Here I collect 7 point defects in crystals that contain iridium and give their outward shift of the neighbours and density of states near the Fermi level, each calculated with PBEsol using Quantum ESPRESSO 7.5.

| crystal | crystal structure | defect | mean outward shift of neighbours (Å) | DOS within 0.4 eV of the Fermi level (states/eV per atom) |
|---|---|---|---|---|
| AlIr | CsCl type | Ir-on-Al antisite, cell of 32 atoms | 0.050 | 0.363 |
| MnIrSb | half-Heusler | Ir vacancy, cell of 23 atoms | -0.137 | 0.480 |
| TiIrO4 | Cmmm | Ir vacancy, cell of 23 atoms | 0.173 | 0.510 |
| IrO2 | P4_2/mnm | Ir vacancy, cell of 23 atoms | 0.097 | 0.543 |
| CaHfZnIr | F-43m | Ca-on-Zn antisite, cell of 32 atoms | 0.088 | 0.580 |
| ScIr2 | cubic Laves | Sc vacancy, cell of 23 atoms | -0.041 | 0.786 |
| Ir | fcc | Ir vacancy, cell of 35 atoms | -0.031 | 0.974 |

I find the highest density of states near the Fermi level for the Ir vacancy in Ir, 0.974 states/eV per atom, and the lowest for the Ir-on-Al antisite in AlIr, 0.363 states/eV per atom. In this table I see no clear relation between the outward shift of the neighbours and the density of states near the Fermi level.